### A table of computed density of states near the Fermi level and work function for films with (100) faces that contain lead

We calculated the density of states near the Fermi level and work function of 8 films with (100) faces that contain lead with PBE. The runs were done in VASP. The table below collects the results. Before computing these properties, we relaxed each structure with PBEsol.

```
crystal	crystal structure	film	DOS within 0.2 eV of the Fermi level (states/eV per atom)	work function (eV)
Ge2SnPb2C(100)	I-4m2	6.2 Å	0.42	4.046
Sn3Pb2Sb5(100)	–	15 Å, Pb at the surface	0.45	3.994
InPb4Te5(100)	I4/mmm	9.0 Å	0.12	3.982
GaSn2Pb2(100)	P2/c	18.3 Å	0.41	3.901
AlPb(100)	C2/m	15.8 Å	0.49	3.880
Co3Ru3Si3Ge2Pb(100)	–	14 Å, Pb at the surface	0.57	3.815
PtPb4(100)	P4/nbm	13.4 Å	0.55	3.800
AuRhPb4(100)	I422	13.9 Å	0.51	3.711
```

At 0.57 states/eV per atom, Co3Ru3Si3Ge2Pb(100) shows the highest density of states near the Fermi level of the set. InPb4Te5(100) shows the lowest, with 0.12 states/eV per atom. In most cases, the crystals with a higher density of states near the Fermi level have a smaller work function. Ge2SnPb2C(100) and InPb4Te5(100) run against this trend. Ge2SnPb2C(100) has the higher density of states near the Fermi level (0.42 states/eV per atom against 0.12 states/eV per atom). Yet its work function is larger (4.046 eV against 3.982 eV).